## Debye temperature, elastic constant C33, bulk modulus and maximum zone-centre phonon frequency without LO shift of crystals of space group P4/mmm that contain nitrogen

The table lists the Debye temperature, elastic constant C33, bulk modulus and maximum zone-centre phonon frequency without LO shift of 12 crystals of space group P4/mmm that contain nitrogen, calculated with PET-OMat-S in UPET.

| crystal | elastic Debye temperature (K) | C33 (GPa) | bulk modulus (GPa) | max. phonon at Γ, no LO shift (cm⁻¹) |
|---|---|---|---|---|
| Na2AgN | 264.07 | 146.39 | 31.53 | 592 |
| TaMn6PtN2 | 418.68 | 240.11 | 132.65 | 602 |
| TiInN2 | 534.96 | 246.89 | 190.67 | 507 |
| Sc3InN4 | 697.99 | 302.15 | 182.28 | 596 |
| Zr2AsN | 463.03 | 349.56 | 162.44 | 351 |
| TiAlCN | 895.50 | 365.05 | 243.93 | 595 |
| Ti2PN | 638.04 | 376.35 | 181.75 | 501 |
| ZrTiN2 | 689.14 | 503.64 | 254.77 | 537 |
| ZrHfCN | 582.22 | 512.18 | 237.66 | 540 |
| ZrTi2NbN4 | 698.02 | 530.93 | 262.31 | 590 |
| Zr2TiTaN4 | 572.36 | 535.11 | 266.69 | 527 |
| TaWCN | 426.80 | 662.64 | 325.83 | 555 |

Highest value of elastic constant C33: TaWCN, 662.64 GPa. Lowest value: Na2AgN, 146.39 GPa. In most cases, a crystal whose elastic constant C33 is higher also has a higher bulk modulus. Compare Zr2AsN with TiInN2: the elastic constant C33 is 349.56 GPa and 246.89 GPa, so Zr2AsN has the higher elastic constant C33. The bulk modulus of Zr2AsN (162.44 GPa) is nevertheless lower than that of TiInN2 (190.67 GPa). Mean elastic constant C33: 513.29 GPa for the 3 crystals that contain carbon, 359.01 GPa for the rest. Whether every crystal listed here can be made is not determined by these calculations, and some are known only as calculated structures.